Crystals of space group I4/mcm that contain palladium and their density and lattice parameter a

We calculate the density and lattice parameter a of 6 crystals of space group I4/mcm that contain palladium with PBEsol in GPAW 26.7.0, and the following table reports the results. The mean atomic mass does not come from the calculations. It follows directly from the formula.

```
crystal,density (g/cm³),a (Å),mean atomic mass (u)
Pd2B,10.708,5.36,74.5
Co2Pd,9.387,5.64,74.8
Ga5Pd,7.419,6.39,75.8
PdPb2,12.634,6.87,173.6
NaPdPSe4,4.377,7.46,68.0
PdSi,5.779,8.20,67.3
```

PdPb2 shows the highest density in the table (12.634 g/cm³), while NaPdPSe4 shows the lowest (4.377 g/cm³). The table shows a general tendency for the density to rise as the mean atomic mass rises.

One exception concerns Ga5Pd and Pd2B: Ga5Pd has the higher mean atomic mass, 75.8 u compared with 74.5 u, but its density, 7.419 g/cm³, is lower than the 10.708 g/cm³ of Pd2B. Ga5Pd is less dense than Pd2B even though its atoms are heavier. The reason lies in the room they take up: the volume per atom is 16.98 Å³ for Ga5Pd against 11.56 Å³ for Pd2B, and density is mean atomic mass divided by volume per atom.